We calculated the density, longitudinal speed of sound and lattice parameter a of 10 crystals of space group P-42m that contain phosphorus with PET-OMat-S, using UPET, and collected the results in this table.

```
crystal      density (g/cm³)  longitudinal speed of sound (km/s)  a (Å)
B4SbAs2P                 5.0                               7.314   4.87
Al4SbAs2P                3.5                               5.681   5.80
AlIn7P8                  4.4                               4.907   5.90
SrLiAl2InP4              3.0                               4.890   5.90
Ga4SbAs2P                4.9                               4.673   5.82
SrLiAlIn2P4              3.5                               4.487   6.22
Ga4Sb2AsP                5.0                               4.438   5.93
In4SbAsP2                5.0                               4.070   6.18
In4SbAs2P                5.2                               3.892   6.25
In4Sb2AsP                5.2                               3.710   6.36
```

There is a general tendency here: the lattice parameter a is mostly smaller where the longitudinal speed of sound is higher. Compare AlIn7P8 with Ga4SbAs2P. Although the longitudinal speed of sound of AlIn7P8 is higher (4.907 km/s against 4.673 km/s), its lattice parameter a is larger, at 5.90 Å against 5.82 Å.